Crystals of space group Amm2: formation energy, volume per atom and net spin moment per atom

We calculated the formation energy, volume per atom and net spin moment per atom of 8 crystals of space group Amm2. The method was PBE+U, and the program was VASP 6.6.1. The mean atomic mass is not a calculated result. It follows directly from the chemical formula.

| crystal | formation energy (eV/atom) | volume per atom (Å³) | net moment per atom (μB) | mean atomic mass (u) |
|---|---|---|---|---|
| EuTa2Nb4O16 | −3.196 | 13.39 | 0.304 | 49.63 |
| BaNb5VO16 | −2.923 | 13.52 | 0.000 | 39.51 |
| Sr6V3FeO14 | −2.871 | 13.06 | 0.292 | 39.93 |
| K4FeCu3F12 | −2.496 | 14.31 | 0.201 | 31.54 |
| Rb4FeCu3F12 | −2.479 | 15.16 | 0.201 | 40.82 |
| Na4FeCu3F12 | −2.382 | 13.46 | 0.201 | 28.32 |
| Mn2CoO5 | −1.668 | 11.21 | 0.750 | 31.10 |
| GdAg6Ge4 | −0.018 | 19.55 | 0.000 | 99.54 |

There is an inverse tendency between net spin moment per atom and volume per atom. Crystals with a larger net spin moment per atom mostly show a smaller volume per atom. The trend does not hold for Rb4FeCu3F12 and BaNb5VO16. Rb4FeCu3F12 has a larger net spin moment per atom than BaNb5VO16 (0.201 μB and 0.000 μB). Its volume per atom of 15.16 Å³ is still larger than the 13.52 Å³ of BaNb5VO16.